### Computed density and volume per atom for a set of crystals of space group P6_3mc

The table lists the calculated density and volume per atom of 10 crystals of space group P6_3mc. All values were obtained with MACE-MPA-0 in MACE.

\begin{tabular}{lrr}
\hline
crystal & density (g/cm³) & volume per atom (Å³) \\
\hline
LuAuGe & 12.156 & 20.2 \\
LiZnSb & 5.201 & 20.7 \\
TaSiC2 & 7.761 & 12.5 \\
Zn2SeS & 4.556 & 22.0 \\
SmAuSn & 10.355 & 24.9 \\
GePb2C & 8.276 & 25.0 \\
TaSn & 10.234 & 24.3 \\
La4MgS6O & 4.877 & 22.4 \\
TiTaAlC & 7.901 & 14.1 \\
ScAuGe & 9.232 & 18.9 \\
\hline
\end{tabular}

In the table, the volume per atom of GePb2C (25.0 Å³) is the largest, and that of TaSiC2 (12.5 Å³) the smallest. Ordering the crystals by density gives no recognisable order in the volume per atom. For each crystal, density = mean atomic mass / volume per atom. Mass in u over volume in Å³, multiplied by 1.6605, yields g/cm³. A mean volume per atom of 17.0 Å³ is found for the 3 crystals that contain tantalum, compared with 22.0 Å³ for the rest.